Calculated density of states near the Fermi level and Fermi velocity of crystals that contain selenium

The density of states near the Fermi level and Fermi velocity of 9 crystals that contain selenium were obtained from r2SCAN+rVV10 calculations run in VASP 6.6.1, and the results are tabulated here. The crystal structures had been relaxed with PBE+D3(BJ) before these calculations.

```
crystal             DOS within 0.2 eV of the Fermi level (states/eV per atom)  mean Fermi velocity (×10⁵ m/s)
CuSe (wurtzite)                                                          0.71                            4.99
AuSe (wurtzite)                                                          0.70                            5.05
CuSe (P4/nmm)                                                            0.67                            4.54
InSe (zinc blende)                                                       0.59                            4.88
TaSe2 (R-3m)                                                             0.49                            5.51
CuSe (Pmmn)                                                              0.46                            5.27
GaSe (rock salt)                                                         0.39                           10.10
GaSe (NiAs type)                                                         0.26                            9.26
AuSe (C2/m)                                                              0.16                            5.08
```

No crystal in the table had a density of states near the Fermi level above that of CuSe (wurtzite), which was 0.71 states/eV per atom, or below that of AuSe (C2/m), which was 0.16 states/eV per atom. In most cases, a higher Fermi velocity went with a lower density of states near the Fermi level.

CuSe (wurtzite) and CuSe (P4/nmm) went against this. With a Fermi velocity of 4.99 ×10⁵ m/s, CuSe (wurtzite) exceeded CuSe (P4/nmm), at 4.54 ×10⁵ m/s, yet the density of states near the Fermi level of CuSe (wurtzite) was 0.71 states/eV per atom and thus higher than the 0.67 states/eV per atom of CuSe (P4/nmm). AuSe (wurtzite) and AuSe (C2/m) had nearly the same Fermi velocity, 5.05 ×10⁵ m/s and 5.08 ×10⁵ m/s, but clearly different densities of states near the Fermi level, 0.70 states/eV per atom and 0.16 states/eV per atom.